The table below gives the density and lattice parameter a for 14 crystals of space group P6_3/mmc. All numbers come from r2SCAN+D4 calculations run in the unnamed code.

```
crystal    density (g/cm³)   a (Å)
AlCuS2                3.51  3.5175
AlN                   3.53  3.2848
GaS                   3.91  3.5800
AlAgS2                4.26  3.5092
Mg2AlInO5             4.44  3.2742
GaSe                  5.00  3.7556
GaTe                  5.34  4.0720
InSe                  5.37  4.0275
Zn2AlInO5             5.78  3.2410
AlInCu2O5             5.78  3.3038
AlAuS2                6.25  3.5199
GaN                   6.28  3.2948
AlInCd2O5             6.34  3.3580
InCuO2                6.44  3.2950
```

The table spans values of the lattice parameter a from 3.2410 Å to 4.0720 Å. The top value is found for GaTe. The bottom value is found for Zn2AlInO5. I could not find a clear trend between the density and the lattice parameter a in this table.

One element changes down its group in the series GaS 3.5800 Å, GaSe 3.7556 Å, GaTe 4.0720 Å. Along this series, the lattice parameter a grows at each step. The mean lattice parameter a differs between two groups. It is 3.2944 Å for the 5 crystals that contain oxygen. It is 3.6179 Å for the others.